So far, 10 mercury-doped crystals have been calculated with PET-OMat-S in UPET, and their distance to the site's neighbours, substitution energy and change in volume per atom are listed in the table.

```
crystal    crystal structure                                                             defect  mean distance to neighbours (Å)  substitution energy (eV)  change in volume (%)
Ga6Sb5As                Pmm2                                         Hg-doped, cell of 24 atoms                            2.785                     0.768                 1.120
TiAl3                 I4/mmm                                         Hg-doped, cell of 36 atoms                            2.870                     0.967                 1.160
AlAgTe2                I-42d                                         Hg-doped, cell of 32 atoms                            2.840                     1.060                 1.121
TaNbAl6               P4/mmm                                         Hg-doped, cell of 32 atoms                            2.888                     1.523                 1.462
AlIn2As3                Imm2                                         Hg-doped, cell of 30 atoms                            2.662                     1.550                 1.510
Ga4FeCo3              P4/mmm                                         Hg-doped, cell of 32 atoms                            2.702                     1.967                 3.902
TiZnO3                   R-3                                         Hg-doped, cell of 40 atoms                            2.352                     2.996                 2.422
AlGaIn2O6                 R3                                         Hg-doped, cell of 40 atoms                            2.344                     8.008                 5.686
CsAlO2              I4_1/amd  Hg-doped, −1% biaxial strain in the (001) plane, cell of 32 atoms                            2.212                     8.979                 4.100
ScGaCu2O4              P-3m1                                         Hg-doped, cell of 32 atoms                            2.314                     9.210                 2.430
```

Among these crystals, Hg-doped AlGaIn2O6 has the largest change in volume per atom (5.686 %) and Hg-doped Ga6Sb5As the smallest (1.120 %). With some exceptions, the crystals whose change in volume per atom is larger also show a higher substitution energy. For Hg-doped AlGaIn2O6 and Hg-doped ScGaCu2O4, things go the other way: Hg-doped AlGaIn2O6 leads in change in volume per atom with 5.686 % against 2.430 %, but its substitution energy is lower, at 8.008 eV compared with 9.210 eV. Similar changes in volume per atom do not mean similar substitution energies, as Hg-doped TiZnO3 and Hg-doped ScGaCu2O4 show with 2.422 % and 2.430 % against 2.996 eV and 9.210 eV. Defect energies are given for neutral defects, with atoms exchanged with the pure elements.